### Point defects in crystals that contain magnesium: distance to the site's neighbours, change in volume per atom and substitution energy

Below are calculated values of distance to the site's neighbours, change in volume per atom and substitution energy for 11 point defects in crystals that contain magnesium. The calculations used MACE-MPA-0 in MACE.

<table>
<tr><th>crystal</th><th>crystal structure</th><th>defect</th><th>mean distance to neighbours (Å)</th><th>change in volume (%)</th><th>substitution energy (eV)</th></tr>
<tr><td>MgMnS3</td><td>R-3</td><td>V-doped, cell of 30 atoms</td><td>2.38</td><td>0.610</td><td>-0.704</td></tr>
<tr><td>MgSe2</td><td>Pa-3</td><td>Br-doped, cell of 24 atoms</td><td>2.82</td><td>1.106</td><td>-0.223</td></tr>
<tr><td>MgAl2Cu</td><td>Cmcm</td><td>Fe-doped, cell of 32 atoms</td><td>2.53</td><td>-0.506</td><td>0.147</td></tr>
<tr><td>MgZnSi2N4</td><td>P2_1</td><td>O-doped, cell of 32 atoms</td><td>1.79</td><td>0.840</td><td>-1.978</td></tr>
<tr><td>MgZn2S3</td><td>P3m1</td><td>Se-doped, cell of 48 atoms</td><td>2.49</td><td>0.734</td><td>0.523</td></tr>
<tr><td>Li4Mg3Cd</td><td>R-3m</td><td>In-doped, cell of 32 atoms</td><td>2.91</td><td>-1.063</td><td>-0.706</td></tr>
<tr><td>MgZn2O3</td><td>Cm</td><td>La-doped, cell of 36 atoms</td><td>2.28</td><td>4.595</td><td>-0.174</td></tr>
<tr><td>MgAlInO4</td><td>R3m</td><td>Ge-doped, cell of 28 atoms</td><td>1.92</td><td>2.146</td><td>4.589</td></tr>
<tr><td>MgZnCd4Te6</td><td>Cm</td><td>Al-doped, cell of 36 atoms</td><td>2.69</td><td>-0.980</td><td>0.518</td></tr>
<tr><td>LiMg2</td><td>P-3m1</td><td>Ag-doped, cell of 24 atoms</td><td>3.11</td><td>-2.148</td><td>-0.391</td></tr>
<tr><td>CaMgF4</td><td>P4/mmm</td><td>Ag-doped, cell of 24 atoms</td><td>2.38</td><td>-0.274</td><td>8.340</td></tr>
</table>

Where the distance to the site's neighbours is larger, the change in volume per atom is mostly smaller. Compare Br-doped MgSe2 with Ag-doped CaMgF4. The distance to the site's neighbours of Br-doped MgSe2 is larger, at 2.82 Å versus 2.38 Å. Its change in volume per atom, at 1.106 % versus -0.274 %, is larger all the same. The distance to the site's neighbours ranges from 1.79 Å for O-doped MgZnSi2N4 to 3.11 Å for Ag-doped LiMg2.